### Computed work function and density of states near the Fermi level of films that contain aluminium

The following table covers 7 films that contain aluminium and gives their work function and density of states near the Fermi level as calculated with PBEsol in GPAW. Before these runs, PBE relaxes each crystal structure.

```
crystal,crystal structure,film,work function (eV),DOS within 0.2 eV of the Fermi level (states/eV per atom)
AlCu(11-20),WC type,7.0 Å,4.2,0.3
AlCo(110),CsCl type,10.1 Å,4.9,0.6
Ti2AlGa(110),P4/mmm,8.0 Å,4.1,1.1
BeAlInNi3(010),–,"12 Å, In at the surface",4.1,0.5
Al2Cd(100),I4/mmm,10.6 Å,4.1,0.4
Al2Pt(110),antifluorite,16.8 Å,4.6,0.5
HfAl2(10-10),P6_3/mmc,9.1 Å,4.0,0.5
```

The work function ranges from 4.0 eV for HfAl2(10-10) up to 4.9 eV for AlCo(110). Across the table, the density of states near the Fermi level and the work function vary without a clear connection.